Results for crystals that contain zinc: mean nearest-neighbour distance and band gap

For 16 crystals that contain zinc we calculated mean nearest-neighbour distance and band gap with optB88-vdW, using SIESTA, and collected the results in the table. Mean atomic masses are listed for reference. They follow from the formula alone.

| crystal | structure | mean nearest-neighbour distance (Å) | band gap (eV) | mean atomic mass (u) |
|---|---|---|---|---|
| HfZn | CsCl type | 2.84 | 0.0 | 121.9 |
| NaZnGe | P4/nmm | 2.76 | 0.0 | 53.7 |
| ZnSnSb2 | I-42d | 2.72 | 0.0 | 106.9 |
| ZnSe | NiAs type | 2.71 | 0.0 | 72.2 |
| LiZn | Fd-3m | 2.64 | 0.0 | 36.2 |
| ZnCd2Cl6 | C2/m | 2.53 | 3.6 | 55.9 |
| ZnSe | zinc blende | 2.50 | 1.1 | 72.2 |
| ZnSe | wurtzite | 2.50 | 1.2 | 72.2 |
| CdZnS2 | P-3m1 | 2.46 | 1.0 | 60.5 |
| ZnS | zinc blende | 2.37 | 2.1 | 48.7 |
| ZnO | P4_2/mmc | 2.03 | 0.0 | 40.7 |
| MgZnO2 | Cm | 1.99 | 2.1 | 30.4 |
| ZnCu2O3 | Pmmn | 1.97 | 0.0 | 40.1 |
| ZnAl4CdO8 | F-43m | 1.96 | 3.2 | 29.6 |
| TiZnO3 | R-3 | 1.91 | 3.1 | 32.2 |
| ZnCdH2F2 | Cmmm | 1.89 | 1.3 | 36.3 |

HfZn tops the table in mean nearest-neighbour distance with 2.84 Å, while ZnCdH2F2 comes last with 1.89 Å. In most pairs, the crystal with the higher mean atomic mass also has the larger mean nearest-neighbour distance.

The tendency does not hold for ZnSe (zinc blende) and NaZnGe. The mean atomic mass of ZnSe (zinc blende) is higher, at 72.2 u against 53.7 u, but its mean nearest-neighbour distance is smaller: 2.50 Å against 2.76 Å. CdZnS2 and LiZn also go against the tendency. The mean atomic mass of CdZnS2 is higher, at 60.5 u compared with 36.2 u for LiZn, but its mean nearest-neighbour distance is smaller, with 2.46 Å against 2.64 Å. With a mean atomic mass of 36.2 u for LiZn and 36.3 u for ZnCdH2F2, the two are close in mean atomic mass. Their mean nearest-neighbour distances, 2.64 Å and 1.89 Å, are clearly apart.